## A table of mean nearest-neighbour distance and surface energy for films with (001) faces

Here we look at 13 films with (001) faces. For each of them the table gives the mean nearest-neighbour distance and surface energy, calculated with SevenNet-l3i5 in SevenNet.

```
crystal,crystal structure,film,mean nearest-neighbour distance (Å),surface energy (J/m²)
GeO2(001),P4_32_12,9.1 Å,1.7318,1.4
VO2(001),rutile,7.1 Å,1.8592,1.3
TiGeO4(001),P-42_1m,11.8 Å,1.8631,1.9
ZnSnO3(001),C2/m,22.9 Å,1.9970,0.8
ZrO2(001),Pnma,4.8 Å,2.0214,0.7
CoSi(001),P2_13,4.4 Å,2.3081,1.6
Fe2CoPt(001),Cmcm,8.1 Å,2.3578,1.9
FeCo(001),Imma,15.9 Å,2.3822,2.6
LuS(001),rock salt,10.6 Å,2.6335,0.5
WSi2(001),I4/mmm,11.7 Å,2.6449,1.8
TiSi2(001),Fddd,4.3 Å,2.6449,1.7
LaSi(001),Pnma,5.9 Å,2.6993,0.8
YAs(001),rock salt,17.2 Å,2.8853,0.6
```

Of all the crystals listed, YAs(001) has the largest mean nearest-neighbour distance, at 2.8853 Å. The smallest mean nearest-neighbour distance belongs to GeO2(001), at 1.7318 Å. In this table the surface energy and the mean nearest-neighbour distance show no clear relation to each other.